For 14 crystals of two elements I ran HSE06@PBE calculations in GPAW. The table gives the resulting minimum direct gaps. The geometries come from an earlier PBEsol relaxation. The mean atomic mass is not computed. I derived it from the formula.

```json
[
  {"crystal": "MgSe2 (Pa-3)", "minimum direct gap (eV)": 2.74, "mean atomic mass (u)": 60.75},
  {"crystal": "HfO2 (P2_1/c)", "minimum direct gap (eV)": 5.97, "mean atomic mass (u)": 70.16},
  {"crystal": "ZrS2 (Pbcn)", "minimum direct gap (eV)": 1.67, "mean atomic mass (u)": 51.78},
  {"crystal": "MgTe (wurtzite)", "minimum direct gap (eV)": 3.28, "mean atomic mass (u)": 75.95},
  {"crystal": "GaN (zinc blende)", "minimum direct gap (eV)": 3.02, "mean atomic mass (u)": 41.87},
  {"crystal": "LuF3 (P-3c1)", "minimum direct gap (eV)": 10.82, "mean atomic mass (u)": 57.99},
  {"crystal": "AlH3 (R-3c)", "minimum direct gap (eV)": 3.78, "mean atomic mass (u)": 7.50},
  {"crystal": "BaS2 (I4/mmm)", "minimum direct gap (eV)": 2.18, "mean atomic mass (u)": 67.15},
  {"crystal": "CO2 (P4_12_12)", "minimum direct gap (eV)": 9.23, "mean atomic mass (u)": 14.67},
  {"crystal": "Mg3As2 (Pn-3m)", "minimum direct gap (eV)": 1.50, "mean atomic mass (u)": 44.55},
  {"crystal": "SiGe5 (I-4m2)", "minimum direct gap (eV)": 0.99, "mean atomic mass (u)": 65.21},
  {"crystal": "KBr (CsCl type)", "minimum direct gap (eV)": 5.54, "mean atomic mass (u)": 59.50},
  {"crystal": "SiC5 (P-3m1)", "minimum direct gap (eV)": 3.93, "mean atomic mass (u)": 14.69},
  {"crystal": "SrSe (rock salt)", "minimum direct gap (eV)": 3.72, "mean atomic mass (u)": 83.30}
]
```

Of all entries, LuF3 has the largest minimum direct gap (10.82 eV) and SiGe5 the smallest (0.99 eV). The minimum direct gap does not track the mean atomic mass here, as far as I can see. CO2 and SiC5 have nearly the same mean atomic mass, 14.67 u and 14.69 u, but clearly different minimum direct gaps: 9.23 eV and 3.93 eV.